Here we have calculated the defect formation energy and maximum gap near the Fermi level for 9 hydrogen interstitials, using PBE as the method and the unnamed code as the program, and collected the results in a table.

```
crystal    crystal structure                            defect  defect formation energy (eV)  max. gap near the Fermi level (eV)
NbN                   I4_1md  H interstitial, cell of 37 atoms                           1.3                                 0.4
Al2GaP3                 Imm2  H interstitial, cell of 31 atoms                           1.8                                 1.2
CaClF               P6_3/mmc  H interstitial, cell of 25 atoms                           2.6                                 1.8
SiC                 wurtzite  H interstitial, cell of 49 atoms                           2.9                                 2.0
Ge3N4                   P31c  H interstitial, cell of 29 atoms                           1.6                                 1.8
ZnCd3Se4               P-43m  H interstitial, cell of 33 atoms                           1.7                                 0.6
Ba3P4                   Fdd2  H interstitial, cell of 29 atoms                           0.6                                 0.5
In6AsP5                 C222  H interstitial, cell of 25 atoms                           1.5                                 0.3
SiGe4SnN8                R3m  H interstitial, cell of 29 atoms                           1.4                                 1.3
```

As a rule of thumb for this table, a higher defect formation energy mostly comes with a larger maximum gap near the Fermi level, even if not every pair of crystals follows it. Not every pair follows the trend, however. The H interstitial in Al2GaP3 has a higher defect formation energy than the H interstitial in Ge3N4, with 1.8 eV compared with 1.6 eV, but its maximum gap near the Fermi level of 1.2 eV is smaller than the 1.8 eV of the H interstitial in Ge3N4. The tendency also fails for the H interstitial in ZnCd3Se4 compared with the H interstitial in SiGe4SnN8. Here the H interstitial in ZnCd3Se4 is the crystal with the higher defect formation energy (1.7 eV versus 1.4 eV), and still its maximum gap near the Fermi level is smaller, since it comes to 0.6 eV, whereas the H interstitial in SiGe4SnN8 has 1.3 eV. Of all the crystals listed, the H interstitial in SiC has the highest defect formation energy (2.9 eV) and the H interstitial in Ba3P4 the lowest (0.6 eV). Averaged over the 3 crystals that contain phosphorus, the defect formation energy is 1.3 eV. For all the other crystals, the average is 1.9 eV. We treat every defect as neutral, and the energies assume that atoms are exchanged with the pure elements.